This table records the longitudinal speed of sound, elastic constant C11 and elastic constant C13 obtained for 8 crystals of three elements. All values were calculated with PET-MAD-S 1.6 in UPET.

| crystal | longitudinal speed of sound (km/s) | C11 (GPa) | C13 (GPa) |
|---|---|---|---|
| Pb4CI4 (I4/mmm) | 2.43 | 48 | 29.2 |
| NaLiCl2 (P4/mmm) | 5.15 | 55 | 15.7 |
| Hg2PBr (R3m) | 2.59 | 66 | 12.1 |
| CuAuSn2 (P-3m1) | 3.46 | 112 | 55.8 |
| Ca2MgF6 (P-3m1) | 6.51 | 127 | 70.3 |
| Al2CuRh (P3m1) | 5.55 | 194 | 80.2 |
| Ti2TaMo3 (P4/mmm) | 4.71 | 232 | 131.6 |
| Zr3Si3N8 (R-3m) | 8.95 | 421 | 139.2 |

At 8.95 km/s, Zr3Si3N8 showed the highest longitudinal speed of sound of the table. Pb4CI4 showed the lowest longitudinal speed of sound, at 2.43 km/s. Crystals with a higher elastic constant C11 mostly had a higher longitudinal speed of sound as well. CuAuSn2 and NaLiCl2 did not follow this tendency. CuAuSn2 had the higher elastic constant C11 of the two (112 GPa against 55 GPa), but its longitudinal speed of sound of 3.46 km/s was lower than the 5.15 km/s of NaLiCl2.